# Results for crystals of space group R-3m: elastic constant C44, shear modulus and formation energy

This table gives calculated values of the elastic constant C44, shear modulus and formation energy for 10 crystals of space group R-3m. All calculations were carried out with SevenNet-0 in SevenNet 0.13.0. Not all of these crystals are necessarily obtainable in practice. Some exist only on paper, and calculations like these cannot settle the question.

```
crystal,C44 (GPa),shear modulus (GPa),formation energy (eV/atom)
Mg3ZnSi2O8,96,99.3,-2.58
Mg2ZnCdO4,48,58.3,-1.93
CaPbS2,35,27.5,-1.33
YbPbTe2,26,19.0,-1.03
Co4NiSi10,12,14.5,-0.46
Ga5Co2Ru3,51,57.0,-0.33
NbCrC2,117,90.3,-0.15
Al4NiAg3,35,27.2,-0.12
Co3Sn2Te2,53,38.9,-0.12
InFe2Co4Ge,34,43.3,-0.11
```

The highest elastic constant C44 here is that of NbCrC2, 117 GPa, and the lowest is found for Co4NiSi10, 12 GPa. There is a general tendency for the shear modulus to rise with the elastic constant C44: a higher elastic constant C44 mostly goes with a higher shear modulus. Compare Co3Sn2Te2 with Mg2ZnCdO4: Co3Sn2Te2 has the higher elastic constant C44 (53 GPa against 48 GPa) but the lower shear modulus (38.9 GPa against 58.3 GPa).